Table of band gaps for crystals of three elements

Calculated data: band gaps of 13 crystals of three elements. Method: PBEsol+D3(BJ). Program: GPAW. Relaxation of the structures was done earlier, with r2SCAN. Unlike the other columns, the mean atomic mass is derived from the formula.

```
crystal           mean atomic mass (u)  band gap (eV)
ZnBeS2 (I-42d)                   34.63          3.007
SiSn3O8 (P-4m2)                  42.68          1.946
Zn2CdS3 (Cmc2_1)                 56.56          1.614
Ga2CdSe4 (I-4)                   81.11          1.381
CaLiP (P-62m)                    26.00          1.339
Zn3SO2 (Cmc2_1)                  43.37          1.227
RbSe3Br (R3m)                    80.46          0.970
RbAuCl3 (C2/m)                   77.76          0.784
Ga5P4N (Imm2)                    48.65          0.287
Cu3AsS4 (P-43m)                  49.23          0.000
SrSnSe3 (P6_3mc)                 88.65          0.000
Na2LiF6 (P321)                   18.55          0.000
Ag3SbO4 (P-43n)                  63.67          0.000
```

Split the table by whether the crystals contain zinc. The 3 that do have a mean band gap of 1.949 eV. The others average 0.671 eV. In this table, band gap and mean atomic mass show no clear relation.